This table gives the maximum gap near the Fermi level and maximum atomic spin moment of 8 point defects in crystals that contain magnesium. The values come from r2SCAN calculations run in VASP.

```
crystal,crystal structure,defect,max. gap near the Fermi level (eV),max. spin moment of an atom (μB)
Mg2Zn3S5,R3m,"Sb-doped, cell of 40 atoms",1.31,0.266
MgMoO4,C2/m,"Cu-doped, cell of 24 atoms",1.85,0.709
Mg2TeSe,Pmn2_1,"As-doped, cell of 32 atoms",1.88,0.297
La2MgMnO6,R-3,"Ca-doped, cell of 40 atoms",2.64,2.787
NaMgBO3,C2/c,25% Ge,2.83,0.261
Mg4Si2GeSnN8,P1,"Ga-doped, cell of 32 atoms",2.92,0.239
Mg3AlGaO6,R3m,"Ga vacancy, cell of 43 atoms",3.16,0.591
KNaMg2F6,P4/mmm,16.7% O,5.59,0.768
```

No clear link between the maximum gap near the Fermi level and the maximum atomic spin moment appears in these data. The largest maximum gap near the Fermi level in the table belongs to KNaMg2F6 with 16.7% O, at 5.59 eV. The smallest belongs to Sb-doped Mg2Zn3S5, at 1.31 eV.